This table gives calculated values of the mean nearest-neighbour distances for 13 crystals of two elements. The calculations used TPSS as implemented in VASP. The mean atomic mass follows from the formula alone and does not come from the calculations.

```json
[
  {"crystal": "Ag3Ir (Cu3Au type)", "mean atomic mass (u)": 128.96, "mean nearest-neighbour distance (Å)": 2.843},
  {"crystal": "AgIr3 (Cu3Au type)", "mean atomic mass (u)": 171.13, "mean nearest-neighbour distance (Å)": 2.763},
  {"crystal": "PtRu (R-3m)", "mean atomic mass (u)": 148.07, "mean nearest-neighbour distance (Å)": 2.728},
  {"crystal": "TiSi (Cmmm)", "mean atomic mass (u)": 37.98, "mean nearest-neighbour distance (Å)": 2.633},
  {"crystal": "YbPt5 (P6/mmm)", "mean atomic mass (u)": 191.41, "mean nearest-neighbour distance (Å)": 2.738},
  {"crystal": "AlN (zinc blende)", "mean atomic mass (u)": 20.49, "mean nearest-neighbour distance (Å)": 1.900},
  {"crystal": "GeO2 (rutile)", "mean atomic mass (u)": 34.88, "mean nearest-neighbour distance (Å)": 1.908},
  {"crystal": "HfO2 (Pca2_1)", "mean atomic mass (u)": 70.16, "mean nearest-neighbour distance (Å)": 2.067},
  {"crystal": "PtGe2 (Pnnm)", "mean atomic mass (u)": 113.45, "mean nearest-neighbour distance (Å)": 2.517},
  {"crystal": "TiOs (CsCl type)", "mean atomic mass (u)": 119.05, "mean nearest-neighbour distance (Å)": 2.666},
  {"crystal": "ZrAl3 (I4/mmm)", "mean atomic mass (u)": 43.04, "mean nearest-neighbour distance (Å)": 2.827},
  {"crystal": "NaBi2 (cubic Laves)", "mean atomic mass (u)": 146.98, "mean nearest-neighbour distance (Å)": 3.514},
  {"crystal": "Si6Sn5 (C2/c)", "mean atomic mass (u)": 69.28, "mean nearest-neighbour distance (Å)": 2.592}
]
```

The mean nearest-neighbour distance ranges from 1.900 Å for AlN to 3.514 Å for NaBi2. Crystals with a larger mean nearest-neighbour distance tend to have a higher mean atomic mass as well. The trend does not hold everywhere. Compared with TiOs, ZrAl3 has a larger mean nearest-neighbour distance (2.827 Å against 2.666 Å), but its mean atomic mass is lower (43.04 u against 119.05 u). TiSi and TiOs have nearly the same mean nearest-neighbour distance (2.633 Å and 2.666 Å) but clearly different values of the mean atomic mass: 37.98 u and 119.05 u.